Here we compare lattice parameter b, lattice parameter a and density for 6 crystals of space group F222 that contain silicon. The values come from calculations with optB86b-vdW, run in VASP.

```
crystal,b (Å),a (Å),density (g/cm³)
HfTaSi4,8.473,4.931,8.55
TiWSi4,8.291,4.679,6.89
TiTaSi4,8.314,4.806,6.58
ZrHfSi4,8.649,5.078,6.47
HfTiSi4,8.458,4.933,6.17
ZrTiSi4,8.490,4.960,4.51
```

- Lattice parameter a and lattice parameter b tend to move together. Where the lattice parameter a is larger, the lattice parameter b is mostly larger.
- Not every crystal fits. HfTiSi4 has a larger lattice parameter a than HfTaSi4 (4.933 Å against 4.931 Å), but a smaller lattice parameter b (8.458 Å against 8.473 Å).
- ZrHfSi4 has the largest lattice parameter b in the table, at 8.649 Å. TiWSi4 has the smallest lattice parameter b, at 8.291 Å.
- Group the crystals by whether they contain hafnium. There are 3 that do, with a mean lattice parameter b of 8.527 Å. The others have a mean of 8.365 Å.